For 7 films with (11-20) faces, the electron affinity, band gap and ionisation energy were obtained from LDA calculations carried out with CP2K 2026.2, and the results are collected in the following table. All calculations start from geometries that had been relaxed with PBEsol.

```
crystal          crystal structure             film  electron affinity (eV)  band gap (eV)  ionisation energy (eV)
Si5Ge4C(11-20)                 R3m            3.8 Å                    4.51            0.6                    5.12
MnZnSe2(11-20)                P3m1            4.0 Å                    4.29            1.0                    5.27
CdHg4Te5(11-20)                R3m            9.2 Å                    4.27            0.9                    5.12
PbSbAsO6(11-20)               P312            5.1 Å                    4.27            2.7                    6.93
GaAlSb2(11-20)                 R3m            8.7 Å                    4.22            0.6                    4.85
Ga5As4P(11-20)                 R3m            7.9 Å                    4.13            0.9                    5.08
Si2Ge3Sn(11-20)               P3m1  8.1 Å, H-capped                    3.23            1.2                    4.41
```

A larger electron affinity is usually accompanied by a higher ionisation energy in this table. Not every crystal fits. Si5Ge4C(11-20) has a larger electron affinity than PbSbAsO6(11-20) (4.51 eV against 4.27 eV), but a lower ionisation energy (5.12 eV against 6.93 eV). For MnZnSe2(11-20) the electron affinity is 4.29 eV and for PbSbAsO6(11-20) it is 4.27 eV, nearly the same value, but the ionisation energy is 5.27 eV for the former and 6.93 eV for the latter.